**Calculated formation energy and density for crystals of space group P4mm**

Here we compare formation energy and density for 7 crystals of space group P4mm. The values come from calculations with PBEsol, run in VASP 6.6.1.

| crystal | formation energy (eV/atom) | density (g/cm³) |
|---|---|---|
| Cs2KLiCl4 | −1.92 | 2.7 |
| MoSe3O12 | −0.60 | 3.8 |
| TiVCr2C2 | −0.49 | 6.2 |
| Ti5Al10Ru | −0.45 | 4.1 |
| CsTi2PC | −0.43 | 3.8 |
| KTi2PC | −0.43 | 2.7 |
| RbTi2PC | −0.42 | 3.3 |

Formation energy spans from −1.92 eV/atom for Cs2KLiCl4 to −0.42 eV/atom for RbTi2PC. So RbTi2PC has the highest formation energy and Cs2KLiCl4 the lowest formation energy. Knowing the density of a crystal here does not help predict its formation energy. In the series KTi2PC −0.43 eV/atom, RbTi2PC −0.42 eV/atom, CsTi2PC −0.43 eV/atom, only one element is replaced, down the same group. The formation energy goes up at some steps and down at others. Of the crystals listed, 4 contain carbon. On average their formation energy is −0.44 eV/atom, against −0.99 eV/atom for the rest.